For 8 crystals that contain thallium, the formation energy, density and volume per atom were calculated with PBEsol using the unnamed code. The results are collected in the following table. The mean atomic mass requires no calculation of the crystal, as it is fixed by the chemical formula.

| crystal | structure | mean atomic mass (u) | formation energy (eV/atom) | density (g/cm³) | volume per atom (Å³) |
|---|---|---|---|---|---|
| Tl2SiI5Br | I4mm | 127.9 | -0.6186 | 6.20 | 34.3 |
| GaTlTeSe | Ima2 | 120.2 | -0.4203 | 7.25 | 27.5 |
| InTlS2 | I222 | 95.8 | -0.3337 | 6.43 | 24.7 |
| GaTlTe2 | I4/mcm | 132.3 | -0.3298 | 7.45 | 29.5 |
| TlPd3 | I4/mmm | 130.9 | -0.2322 | 13.50 | 16.1 |
| Ti12In2TlSn | P-6m2 | 70.4 | -0.1943 | 6.70 | 17.5 |
| Ti12TlSnPb2 | P-6m2 | 82.0 | -0.1629 | 7.69 | 17.7 |
| Al2GaTlBAs5 | R3m | 71.3 | -0.0304 | 5.33 | 22.2 |

The volume per atom ranges from 16.1 Å³ for TlPd3 to 34.3 Å³ for Tl2SiI5Br. In general, the volume per atom is smaller where the formation energy is higher, with some exceptions. One departure from the trend concerns Al2GaTlBAs5 and TlPd3. With a formation energy of -0.0304 eV/atom, Al2GaTlBAs5 lies above TlPd3 at -0.2322 eV/atom, but its volume per atom, 22.2 Å³, is larger than that of TlPd3, 16.1 Å³.